### Data set: crystals that contain germanium and their Young's modulus, Poisson's ratio and volume per atom

The table lists 11 crystals that contain germanium together with their Young's modulus, Poisson's ratio and volume per atom. All values were calculated with MACE-MPA-0+D3(BJ) in MACE.

| crystal | Young's modulus (GPa) | Poisson's ratio | volume per atom (Å³) |
|---|---|---|---|
| Mg4ZrGeO8 (I-4) | 78.72 | 0.352 | 13.18 |
| Ge2SnS6 (C2) | 37.64 | 0.275 | 23.71 |
| MgGeO3 (R-3c) | 159.27 | 0.268 | 11.02 |
| Ca6SiGeO2 (Fm-3m) | 112.61 | 0.201 | 20.96 |
| Mg6SiGe2 (Immm) | 91.35 | 0.240 | 20.64 |
| SiGe2Sn3N8 (Pm) | 115.74 | 0.376 | 14.22 |
| GeSiC2 (P-4m2) | 322.61 | 0.225 | 11.19 |
| HfMnIrGe (F-43m) | 89.43 | 0.423 | 15.03 |
| ScNbGe2O8 (I-4m2) | 193.27 | 0.340 | 11.49 |
| SiGeS4 (I4_1/a) | 32.68 | 0.261 | 21.25 |
| Ge2CO6 (C2) | 104.47 | 0.285 | 11.43 |

The largest volume per atom in the table belongs to Ge2SnS6, at 23.71 Å³. The smallest belongs to MgGeO3, at 11.02 Å³. Compare any two crystals in the table. In most cases, the one with the higher Young's modulus has the smaller volume per atom.

An exception to the trend: Ca6SiGeO2 has a higher Young's modulus than Mg4ZrGeO8 (112.61 GPa against 78.72 GPa), but a larger volume per atom (20.96 Å³ against 13.18 Å³). We find the same kind of exception for SiGe2Sn3N8 and Ge2CO6. Here SiGe2Sn3N8 has the higher Young's modulus, 115.74 GPa compared with 104.47 GPa. Its volume per atom should then follow the tendency. Instead, the volume per atom of SiGe2Sn3N8 is larger, at 14.22 Å³ compared with 11.43 Å³ for Ge2CO6.